### Calculated densities of states near the Fermi level, crystals that contain rhenium

The following table holds densities of states near the Fermi level of 8 crystals that contain rhenium, as computed with PBE in VASP. Before these calculations, another method, PBE+D3(BJ), relaxes the crystal structures. The column of mean atomic mass comes from the chemical formula alone.

| crystal | mean atomic mass (u) | DOS within 0.2 eV of the Fermi level (states/eV per atom) |
|---|---|---|
| PtReSe2S2 (P3m1) | 100.6 | 0.8 |
| VReSeS3 (P3m1) | 68.7 | 0.8 |
| TaReSe2S2 (P3m1) | 98.2 | 0.7 |
| TaReSe2S2 (P-6m2) | 98.2 | 0.7 |
| ReWSe4 (P-6m2) | 114.3 | 0.6 |
| ReWSe2S2 (P3m1) | 98.7 | 0.5 |
| ReMoSe2S2 (P3m1) | 84.0 | 0.5 |
| ReMoSeS3 (P3m1) | 76.2 | 0.4 |

The mean atomic mass does not follow the density of states near the Fermi level in any clear way here.